Calculated maximum shift of a host atom, density of states near the Fermi level and outward shift of the neighbours for beryllium vacancies

For this report, 6 beryllium vacancies were studied. Their maximum shift of a host atom, density of states near the Fermi level and outward shift of the neighbours, as calculated with PBE in VASP 6.6.1, are shown in the table.

| crystal | crystal structure | defect | max. shift of a host atom (Å) | DOS within 0.4 eV of the Fermi level (states/eV per atom) | mean outward shift of neighbours (Å) |
|---|---|---|---|---|---|
| Be | hcp | Be vacancy, cell of 35 atoms | 0.028 | 0.10 | −0.02 |
| Be5Pd | Imm2 | Be vacancy (site 3 of 3), −0.5% biaxial strain in the (110) plane, cell of 35 atoms | 0.093 | 0.15 | −0.07 |
| TiBe12 | I4/mmm | Be vacancy (14-fold site), cell of 51 atoms | 0.099 | 0.23 | 0.02 |
| Be2B | antifluorite | Be vacancy, cell of 47 atoms | 0.051 | 0.25 | 0.01 |
| HfBe5 | P6/mmm | Be vacancy (8-fold site), cell of 53 atoms | 0.058 | 0.27 | 0.01 |
| TiBeB | P-6m2 | Be vacancy, cell of 23 atoms | 0.051 | 0.51 | 0.05 |

Among these crystals, the outward shift of the neighbours is largest for the Be vacancy in TiBeB (0.05 Å) and smallest for the Be vacancy in Be5Pd (−0.07 Å). The density of states near the Fermi level and the outward shift of the neighbours seem to follow each other: in most cases, a crystal with a higher density of states near the Fermi level also has a larger outward shift of the neighbours. The Be vacancy in HfBe5 and the Be vacancy in TiBe12 go against this tendency. The Be vacancy in HfBe5 has the higher density of states near the Fermi level of the two (0.27 states/eV per atom against 0.23 states/eV per atom), but its outward shift of the neighbours (0.01 Å) is smaller than that of the Be vacancy in TiBe12 (0.02 Å).